This table records the maximum atomic spin moment and formation energy calculated for 8 crystals of space group Cm. Quantum ESPRESSO was used with PBE throughout.

```
crystal     max. spin moment of an atom (μB)  formation energy (eV/atom)
Al3In2CuO8                             0.080                       -2.10
CoCu4Ag                                1.618                        0.21
TiCrCN                                 1.679                       -0.77
FeCo2NiB2                              2.116                       -0.22
FeCo2Pt                                2.859                       -0.05
VMn2BiO7                               3.142                       -1.75
MnFeSO                                 3.675                       -0.78
Mn2TeS                                 4.215                       -0.26
```

- Of the crystals in the table, CoCu4Ag had the highest formation energy, at 0.21 eV/atom, and Al3In2CuO8 the lowest, at -2.10 eV/atom.
- The maximum atomic spin moment and the formation energy appeared unrelated across the table.
- A mean formation energy of -1.54 eV/atom was found for the 3 crystals that contain oxygen, compared with -0.22 eV/atom for the remaining ones.